FLEUR was used with PW91 to calculate minimum direct gaps. The calculations cover 11 crystals of three elements. The table below gives the results. Structure relaxation was done in a separate step with PBEsol. The column for mean atomic mass does not come from the calculations. It is derived from the formula of each crystal.

```
crystal,structure,mean atomic mass (u),minimum direct gap (eV)
ZnGeP2,I-42d,49.99,1.4
BaTiO3,cubic perovskite,46.64,1.9
HfTiO4,Cmmm,48.39,2.3
AgNbO3,cubic perovskite,49.75,1.6
BaSnO3,cubic perovskite,60.81,1.3
NbAlO4,P-4m2,30.65,2.3
InTlS2,P6_3/mmc,95.83,1.2
Ga2InN3,I-4m2,49.38,0.7
Mg3ZnO4,R-3m,25.29,3.4
Al2AsP,R3m,39.96,2.2
SrZn2As2,P-3m1,73.64,0.3
```

The data show an inverse tendency. A higher mean atomic mass generally comes with a smaller minimum direct gap. ZnGeP2 and Ga2InN3 are an example of an exception. Although the mean atomic mass of ZnGeP2 is higher, at 49.99 u against 49.38 u, its minimum direct gap is larger, at 1.4 eV against 0.7 eV. Of all crystals in the table, Mg3ZnO4 has the largest minimum direct gap, with 3.4 eV. SrZn2As2 has the smallest, with 0.3 eV. Consider the 6 crystals that contain oxygen. Their minimum direct gap averages 2.1 eV. The remaining crystals average 1.2 eV.